## Calculated band gap, mean nearest-neighbour distance, electron affinity and surface energy of films with (110) faces

Unnamed-code calculations at the r2SCAN+rVV10 level gave the band gap, mean nearest-neighbour distance, electron affinity and surface energy of 12 films with (110) faces shown in the table.

| crystal | crystal structure | film | band gap (eV) | mean nearest-neighbour distance (Å) | electron affinity (eV) | surface energy (J/m²) |
|---|---|---|---|---|---|---|
| PbSe(110) | rock salt | 8.8 Å | 1.344 | 2.8517 | 3.4 | 0.449 |
| PbTe(110) | rock salt | 18.1 Å | 0.980 | 3.0947 | 3.9 | 0.455 |
| Ti3Pb2O8(110) | C2/m | 16.0 Å | 2.289 | 1.9570 | 3.1 | 0.766 |
| GaP(110) | zinc blende | 11.7 Å | 1.366 | 2.3327 | 4.2 | 1.055 |
| Y2Si2O7(110) | C2/m | 16.1 Å | 4.804 | 1.7332 | 1.8 | 1.279 |
| MgSiO3(110) | Cmcm | 5.2 Å | 4.311 | 1.7501 | 2.8 | 1.341 |
| HfO2(110) | P4_2/mnm | 13.8 Å | 4.222 | 2.0086 | 3.5 | 1.372 |
| YTaO4(110) | C2/c | 9.5 Å | 4.420 | 1.9530 | 1.1 | 1.446 |
| SiGeO4(110) | I4_1md | 6.5 Å | 3.808 | 1.7546 | 5.1 | 1.462 |
| ScN(110) | zinc blende | 6.8 Å | 1.818 | 2.0340 | 2.0 | 1.880 |
| BP(110) | zinc blende | 6.4 Å | 0.858 | 1.9110 | 5.1 | 2.289 |
| MgO(110) | rock salt | 11.9 Å | 2.661 | 2.0442 | 2.2 | 2.666 |

PbTe(110) has the largest mean nearest-neighbour distance (3.0947 Å) and Y2Si2O7(110) the smallest (1.7332 Å). Crystals with a larger band gap mostly have a smaller mean nearest-neighbour distance. One exception is MgO(110). Its band gap is larger than that of BP(110) (2.661 eV against 0.858 eV), but its mean nearest-neighbour distance, 2.0442 Å, is larger than that of BP(110), 1.9110 Å.